For this sheet I ran PET-MAD-S 1.6 calculations in UPET on 9 films that contain silicon. The table gives the resulting surface energy and mean nearest-neighbour distance.

```json
[
  {"crystal": "PtSi(001)", "crystal structure": "Pnma", "film": "11.8 Å", "surface energy (J/m²)": 1.59, "mean nearest-neighbour distance (Å)": 2.4254},
  {"crystal": "WMoSi2Ge2(100)", "crystal structure": "C2/m", "film": "4.0 Å", "surface energy (J/m²)": 1.61, "mean nearest-neighbour distance (Å)": 2.5171},
  {"crystal": "Pt2SiGe(010)", "crystal structure": "Pmc2_1", "film": "6.1 Å", "surface energy (J/m²)": 1.72, "mean nearest-neighbour distance (Å)": 2.3557},
  {"crystal": "TiSiGe(010)", "crystal structure": "Fdd2", "film": "10.7 Å", "surface energy (J/m²)": 1.73, "mean nearest-neighbour distance (Å)": 2.5372},
  {"crystal": "Co2NiSi6(100)", "crystal structure": "Immm", "film": "5.7 Å", "surface energy (J/m²)": 1.80, "mean nearest-neighbour distance (Å)": 2.2830},
  {"crystal": "TaWSi4(100)", "crystal structure": "C2/m", "film": "16.0 Å", "surface energy (J/m²)": 2.04, "mean nearest-neighbour distance (Å)": 2.5717},
  {"crystal": "TiTaSi4(010)", "crystal structure": "Amm2", "film": "3.5 Å", "surface energy (J/m²)": 2.07, "mean nearest-neighbour distance (Å)": 2.4421},
  {"crystal": "VSi2(0001)", "crystal structure": "P6_422", "film": "6.3 Å", "surface energy (J/m²)": 2.34, "mean nearest-neighbour distance (Å)": 2.4587},
  {"crystal": "TiSi(100)", "crystal structure": "Pnma", "film": "9.8 Å", "surface energy (J/m²)": 2.66, "mean nearest-neighbour distance (Å)": 2.4527}
]
```

No clear tendency links the mean nearest-neighbour distance to the surface energy among these crystals. In this table TaWSi4(100) has the largest mean nearest-neighbour distance, 2.5717 Å, and Co2NiSi6(100) the smallest, 2.2830 Å.